### Calculated band gap, electron affinity and ionisation energy of films that contain antimony

Calculations with HSE06, carried out in VASP, yielded the band gap, electron affinity and ionisation energy of the 17 films that contain antimony shown in the table. The geometries were taken from an earlier relaxation with PBE.

<table>
<tr><th>crystal</th><th>crystal structure</th><th>film</th><th>band gap (eV)</th><th>electron affinity (eV)</th><th>ionisation energy (eV)</th></tr>
<tr><td>Ga2In2SbAsN2(11-20)</td><td>–</td><td>7 Å, Sb at the surface</td><td>0.5</td><td>4.32</td><td>4.8</td></tr>
<tr><td>Ge2Sb2Te5(010)</td><td>Cm</td><td>6.1 Å</td><td>1.0</td><td>3.84</td><td>4.8</td></tr>
<tr><td>Ga2InSb3(010)</td><td>Imm2</td><td>20.2 Å</td><td>0.8</td><td>3.98</td><td>4.8</td></tr>
<tr><td>AlInBiSb(11-20)</td><td>R3m</td><td>6.9 Å</td><td>0.5</td><td>4.34</td><td>4.8</td></tr>
<tr><td>In4BiSbP2(11-20)</td><td>–</td><td>9 Å, Bi at the surface</td><td>1.4</td><td>3.58</td><td>4.9</td></tr>
<tr><td>InSb(110)</td><td>zinc blende</td><td>9.4 Å</td><td>1.3</td><td>3.66</td><td>5.0</td></tr>
<tr><td>GaIn2Sb2As(010)</td><td>Imm2</td><td>6.7 Å</td><td>0.6</td><td>4.38</td><td>5.0</td></tr>
<tr><td>AlIn2Sb3(100)</td><td>I-4m2</td><td>9.2 Å</td><td>1.4</td><td>3.62</td><td>5.0</td></tr>
<tr><td>In6BiSb3P2(11-20)</td><td>–</td><td>7 Å, P at the surface</td><td>0.8</td><td>4.25</td><td>5.1</td></tr>
<tr><td>Al2GaSb3(11-20)</td><td>P3m1</td><td>6.6 Å</td><td>0.6</td><td>4.62</td><td>5.2</td></tr>
<tr><td>Al2InSb2As(11-20)</td><td>P3m1</td><td>8.7 Å</td><td>1.5</td><td>3.81</td><td>5.3</td></tr>
<tr><td>In2SbAs(11-20)</td><td>P3m1</td><td>6.8 Å</td><td>1.3</td><td>4.05</td><td>5.4</td></tr>
<tr><td>GaInSb2(11-20)</td><td>P3m1</td><td>4.5 Å</td><td>2.0</td><td>3.52</td><td>5.5</td></tr>
<tr><td>AlGaSbAs(11-20)</td><td>P3m1</td><td>6.3 Å</td><td>1.2</td><td>4.31</td><td>5.5</td></tr>
<tr><td>Al3SbAs2(100)</td><td>I-4m2</td><td>4.2 Å</td><td>2.1</td><td>3.47</td><td>5.6</td></tr>
<tr><td>Ga2SbAs(11-20)</td><td>P3m1</td><td>4.2 Å</td><td>2.2</td><td>3.50</td><td>5.7</td></tr>
<tr><td>PbSbBrO2(100)</td><td>I4mm</td><td>5.9 Å</td><td>1.9</td><td>3.99</td><td>5.9</td></tr>
</table>

Crystals with a larger band gap tend to have a smaller electron affinity. One departure is seen for PbSbBrO2(100), whose band gap of 1.9 eV is larger than the 1.3 eV of InSb(110), while its electron affinity of 3.99 eV is larger than the 3.66 eV of InSb(110).